**Minimum direct gaps in a set of crystals that contain potassium**

The following table covers 14 crystals that contain potassium. Their minimum direct gaps are not measured values but results of GLLB-SC calculations that I carried out with GPAW. The geometry of each crystal comes from a prior relaxation with r2SCAN. The mean atomic mass is fixed by the formula of each crystal and is therefore not a calculated result.

```
crystal          structure  minimum direct gap (eV)  mean atomic mass (u)
KClO3                 Pnma                     8.74                 24.51
KPbBr3    cubic perovskite                     2.91                 97.20
KNaTe                 Pnma                     4.50                 63.23
K3PCl6               Fm-3m                     4.61                 36.10
K2PdCl4             P4/mmm                     3.05                 46.63
KSn2I5              I4/mcm                     2.78                113.88
KAs4BrO6            P6/mmm                     5.59                 42.89
K2PtBr6              Fm-3m                     2.07                 83.63
KHf2AsO6              Amm2                     6.23                 56.70
KTaO3                  R-3                     7.32                 53.61
K2SnBr6              Fm-3m                     2.69                 75.15
K3BiCl6              Fm-3m                     6.39                 53.90
K3InCl6              Fm-3m                     6.62                 44.48
CsKMgSe2             P-4m2                     4.22                 70.85
```

As a tendency, the mean atomic mass and the minimum direct gap run in opposite directions: the crystals whose mean atomic mass is higher mostly have a minimum direct gap that is smaller. KTaO3 does not fit this tendency: its mean atomic mass is higher than that of K3PCl6 (53.61 u against 36.10 u), yet its minimum direct gap is larger (7.32 eV against 4.61 eV).

KHf2AsO6 and K2PdCl4 also depart from the tendency. Although the mean atomic mass of KHf2AsO6 is higher, at 56.70 u compared with 46.63 u for K2PdCl4, its minimum direct gap (6.23 eV) is larger than that of K2PdCl4 (3.05 eV). Crystals that contain oxygen, of which there are 4, average 6.97 eV in minimum direct gap, while the others average 3.98 eV. At 8.74 eV, the minimum direct gap of KClO3 is the largest in the set. The smallest minimum direct gap belongs to K2PtBr6, with 2.07 eV.